# A survey of ionisation energy and minimum direct gap in films that contain phosphorus

Below, 12 films that contain phosphorus are compared by their ionisation energy and minimum direct gap, each calculated with LAK as implemented in VASP. The crystal structures had been relaxed beforehand with PBE.

| crystal | crystal structure | film | ionisation energy (eV) | minimum direct gap (eV) |
|---|---|---|---|---|
| AlP(10-10) | wurtzite | 10.1 Å | 6.095 | 2.7 |
| AlGaInP3(010) | Cm | 4.0 Å | 6.017 | 2.6 |
| GaAlP2(11-20) | P3m1 | 7.8 Å | 6.101 | 2.5 |
| Al3PN2(100) | Imm2 | 10.0 Å | 5.732 | 2.5 |
| GaP(110) | zinc blende | 11.7 Å | 5.754 | 2.5 |
| Al2AsP(11-20) | P3m1 | 9.9 Å | 5.892 | 2.4 |
| Al3As2P(010) | Imm2 | 18.0 Å | 5.790 | 2.1 |
| AlInAsP(11-20) | R3m | 8.2 Å | 5.620 | 2.0 |
| Al5SbAs3P(11-20) | R3m | 8.2 Å | 5.381 | 1.7 |
| InP(110) | zinc blende | 10.5 Å | 5.593 | 1.7 |
| Al2SbP(11-20) | R3m | 12.4 Å | 5.058 | 1.6 |
| Al4SbAsP2(010) | Cm | 10.1 Å | 5.497 | 1.4 |

The ionisation energy spans from 5.058 eV for Al2SbP(11-20) up to 6.101 eV for GaAlP2(11-20). Broadly, crystals with a larger minimum direct gap also tend to have a higher ionisation energy. Not every crystal follows this pattern. Compare AlGaInP3(010) and GaAlP2(11-20), whose minimum direct gap values are 2.6 eV and 2.5 eV, respectively. Although the minimum direct gap of AlGaInP3(010) is larger, its ionisation energy (6.017 eV) is lower than that of GaAlP2(11-20) (6.101 eV). Of the crystals in the table, 3 contain antimony. Their mean ionisation energy is 5.312 eV, against 5.844 eV for the others.